Results for crystals that contain gallium: band gap and formation energy

The table lists the band gap and formation energy of 14 crystals that contain gallium, calculated with PBEsol in Quantum ESPRESSO.

```
crystal,structure,band gap (eV),formation energy (eV/atom)
GaBSb2,P3m1,0.000,0.3037
AlGa2SbP4,P-4m2,0.000,-0.1322
Al2Ga2Sb3P,P3m1,0.000,-0.1599
AlGa4In2P7,Imm2,1.247,-0.3560
Cr2GaCuSe6,R3,0.000,-0.3610
Al2GaAs2P,P1,1.272,-0.4245
LaGaIn,P-6m2,0.000,-0.5874
Sc4GaInN6,C2/m,0.978,-1.3562
GaCuO2,R-3m,0.931,-1.3830
AlGa7C2O8,P1,2.878,-1.4928
Na2Ga2SiGe3O12,P1,3.192,-2.0105
AlGa3O6,R-3,3.303,-2.2192
AlGa3O6,R3,3.325,-2.2206
Y2GaTlO6,R3,1.607,-2.4187
```

No crystal here exceeds GaBSb2 in formation energy, and none falls below Y2GaTlO6. On the whole, a higher formation energy goes with a smaller band gap.

AlGa4In2P7 and LaGaIn go against this tendency: AlGa4In2P7 has the higher formation energy of the two (−0.3560 eV/atom against −0.5874 eV/atom), yet its band gap, 1.247 eV, is larger than that of LaGaIn, 0.000 eV. Al2GaAs2P and GaCuO2 form a second exception: Al2GaAs2P has the higher formation energy (−0.4245 eV/atom against −1.3830 eV/atom), yet its band gap is larger (1.272 eV against 0.931 eV). The 6 crystals that contain oxygen have a mean formation energy of −1.9575 eV/atom, the others one of −0.3842 eV/atom.